## Effective hole mass, volume per atom and lattice parameter b of crystals of space group I2_12_12_1 that contain phosphorus

We calculated effective hole mass, volume per atom and lattice parameter b for 9 crystals of space group I2_12_12_1 that contain phosphorus. All values come from r2SCAN calculations carried out in the unnamed code.

```
crystal      hole mass (mₑ)  volume per atom (Å³)   b (Å)
CdSnAsP                 0.1                 26.88  6.0611
ZnGeSbP                 0.1                 23.93  5.8053
ZnSnAsP                 0.1                 23.90  5.7643
MgPbAsP                 0.1                 27.79  6.1030
ZnGeAsP                 0.2                 21.16  5.5743
MgGeAsP                 0.3                 23.31  5.8988
MgSnAsP                 0.3                 26.28  6.0270
Al3AgAsPTe2             0.7                 25.88  5.7898
PNO                     2.0                 12.42  4.7729
```

As a rule, though not without exceptions, the lattice parameter b is larger for crystals whose volume per atom is larger. The comparison of Al3AgAsPTe2 with MgGeAsP runs against the tendency: the volume per atom of Al3AgAsPTe2 is larger (25.88 Å³ against 23.31 Å³), whereas its lattice parameter b is smaller (5.7898 Å against 5.8988 Å). The largest volume per atom in the table belongs to MgPbAsP (27.79 Å³), the smallest to PNO (12.42 Å³).